## Results for gold vacancies: maximum shift of a host atom and defect formation energy

Below are the maximum shift of a host atom and defect formation energy of 20 gold vacancies. None of these values is measured: each was calculated with PET-MAD-S 1.6, using UPET.

\begin{tabular}{lrrrr}
\hline
crystal & crystal structure & defect & max. shift of a host atom (Å) & defect formation energy (eV) \\
\hline
TlAuP2 & R3m & Au vacancy, cell of 27 atoms & 2.378 & -1.1 \\
Au2PbP2 & Cmcm & Au vacancy (3-fold site), cell of 29 atoms & 0.970 & 0.5 \\
La2Au5Pd5 & P-3m1 & Au vacancy (8-fold site), cell of 35 atoms & 0.308 & 0.6 \\
In3Au2Sb & R3m & Au vacancy (next to 7 In and 1 Sb), +2\% biaxial strain in the (0001) plane, cell of 23 atoms & 0.264 & 0.8 \\
Y3Au4 & R-3 & Au vacancy (site 3 of 3), cell of 27 atoms & 0.216 & 2.0 \\
YAuPb & half-Heusler & Au vacancy, cell of 23 atoms & 0.213 & 1.2 \\
Al4CuAu & Cccm & Au vacancy, cell of 35 atoms & 0.200 & 1.5 \\
Ga2Au & antifluorite & Au vacancy, cell of 23 atoms & 0.196 & 1.0 \\
Ag3Au3Sn2 & P-6m2 & Au vacancy, cell of 23 atoms & 0.190 & 0.1 \\
CuAuSn & I4/mmm & Au vacancy, cell of 29 atoms & 0.141 & 0.8 \\
ThAu & Cmcm & Au vacancy, +1.5\% biaxial strain in the (001) plane, cell of 23 atoms & 0.132 & 2.3 \\
AuSn2 & fluorite & Au vacancy, cell of 23 atoms & 0.131 & 0.7 \\
Au2Bi & cubic Laves & Au vacancy, cell of 23 atoms & 0.116 & 0.5 \\
Au5Sn & R32 & Au vacancy (next to 9 Au and 3 Sn), cell of 23 atoms & 0.110 & 0.2 \\
Au3Pt5 & I4/mmm & Au vacancy (next to 4 Au and 8 Pt), cell of 31 atoms & 0.100 & 0.6 \\
AuPd2 & Immm & Au vacancy, cell of 26 atoms & 0.090 & 1.6 \\
Cu3Au & Cu3Au type & Au vacancy, cell of 31 atoms & 0.081 & 1.7 \\
Au & I4/mmm & Au vacancy, +1.6\% biaxial strain in the (001) plane, cell of 26 atoms & 0.058 & 0.5 \\
NaAu2 & cubic Laves & Au vacancy, cell of 23 atoms & 0.056 & 0.3 \\
BaAu2 & P6/mmm & Au vacancy, cell of 35 atoms & 0.055 & -0.3 \\
\hline
\end{tabular}

In this table there is no clear relation between the defect formation energy and the maximum shift of a host atom. The defect formation energy ranges from -1.1 eV for the Au vacancy in TlAuP2 to 2.3 eV for the Au vacancy in ThAu.